The table below lists the effective electron mass and band gap of 6 crystals of 5 elements, as calculated with PBEsol in SIESTA 5.4.2. Mean atomic masses are fixed by the chemical formula and therefore require no calculation.

```
crystal             electron mass (mₑ)  mean atomic mass (u)  band gap (eV)
CsCaHfNbO6 (F-43m)                 0.5                 54.04          2.339
KLaSiCO6 (Pmn2_1)                  0.6                 31.41          3.731
KSrCO3F (P-6m2)                    0.6                 29.39          4.326
K2La2Si3CO12 (Pm)                  0.7                 32.21          2.495
Li8H6BrClO6 (Pm)                   0.5                 12.41          4.585
NaCaHfNbO6 (F-43m)                 0.5                 43.05          2.383
```

The band gap ranges from 2.339 eV for CsCaHfNbO6 to 4.585 eV for Li8H6BrClO6. The ranking by mean atomic mass is the exact reverse of the ranking by band gap.